The table below lists the Fermi velocity and mean nearest-neighbour distance of 16 crystals that contain copper, all calculated with PW91 in GPAW 26.7.0.

| crystal | mean Fermi velocity (×10⁵ m/s) | mean nearest-neighbour distance (Å) |
|---|---|---|
| Al2Cu (antifluorite) | 11.34 | 2.507 |
| CuAuSnBi (P3m1) | 7.96 | 2.742 |
| HfCu (CsCl type) | 2.49 | 2.807 |
| NiCu (WC type) | 3.44 | 2.509 |
| CuSn (NiAs type) | 11.48 | 2.639 |
| MnInCu2 (Heusler) | 7.60 | 2.686 |
| Cu2AgSn (F-43m) | 11.56 | 2.778 |
| CuAgPt (P3m1) | 8.25 | 2.682 |
| Cu3Pt (Cu3Au type) | 5.50 | 2.643 |
| AlCu (NiAs type) | 10.12 | 2.516 |
| LaCu2 (P6/mmm) | 5.19 | 2.725 |
| TiCu (CsCl type) | 3.06 | 2.671 |
| CuRh (WC type) | 2.79 | 2.661 |
| CoCu (WC type) | 3.31 | 2.501 |
| CuPt (WC type) | 7.47 | 2.691 |
| ZnCu (CsCl type) | 12.86 | 2.567 |

Knowing the Fermi velocity of a crystal here tells you little about its mean nearest-neighbour distance. HfCu has the largest mean nearest-neighbour distance in the table, at 2.807 Å. The smallest mean nearest-neighbour distance belongs to CoCu, at 2.501 Å.